## Results for crystals that contain phosphorus: band gaps

With PBE in PySCF 2.15.1, the band gaps were calculated for 10 crystals that contain phosphorus, and the table collects the results. Before these calculations, the structures were relaxed with LDA. The mean atomic mass is not a result of the calculations but follows from the formula.

| crystal | mean atomic mass (u) | band gap (eV) |
|---|---|---|
| Ga3SbP2 (P3m1) | 65 | 0.000 |
| GaInP2 (P3m1) | 62 | 0.780 |
| In3SbP2 (P3m1) | 88 | 0.000 |
| In4Sb2AsP (Aem2) | 101 | 0.000 |
| B2SbP (P-4m2) | 44 | 0.597 |
| B4Sb3P (P-43m) | 55 | 0.833 |
| Al3SbP2 (P3m1) | 44 | 0.206 |
| Ta2PC (P4/mmm) | 101 | 0.000 |
| In4Sb2AsP (Ama2) | 101 | 0.000 |
| BP (zinc blende) | 21 | 1.261 |

On the whole, the band gap falls as the mean atomic mass rises, though not in every case. An exception is GaInP2: its mean atomic mass is higher than that of Al3SbP2 (62 u against 44 u), yet its band gap is larger (0.780 eV against 0.206 eV).